The rows hold 9 crystals that contain silicon. Their transverse speed of sound, density and refractive index are calculated values, obtained with PBEsol in Quantum ESPRESSO 7.5. Unlike the other values, mean atomic mass is taken directly from the formula.

```
crystal     structure  transverse speed of sound (km/s)  mean atomic mass (u)  density (g/cm³)  long-wavelength refractive index
TiSi5N8         F-43m                               6.6                 21.45              4.1                               2.6
SiSnC2           P3m1                               4.6                 42.70              5.4                               2.9
InSiCN           P3m1                               4.2                 42.23              5.6                               2.7
SiGeS4            I-4                               2.4                 38.16              2.8                               2.4
HfSiC2           P3m1                               2.9                 57.65              7.4                               3.5
Si4SnC5          P3m1                               6.0                 29.11              4.2                               2.8
ZrPtSi   half-Heusler                               2.7                104.80              9.4                               4.0
SnSiO4           Cmmm                               4.7                 35.13              5.9                               2.0
ZnSiN2           R-3m                               4.6                 30.37              5.9                               2.6
```

Crystals with a higher transverse speed of sound tend to have a lower mean atomic mass. One exception is SiSnC2. Its transverse speed of sound is higher than that of SiGeS4, 4.6 km/s against 2.4 km/s. Yet its mean atomic mass is higher, 42.70 u against 38.16 u. The transverse speed of sound ranges from 2.4 km/s for SiGeS4 to 6.6 km/s for TiSi5N8. The mean transverse speed of sound is 5.1 km/s for the 3 crystals that contain nitrogen, and 3.9 km/s for the rest.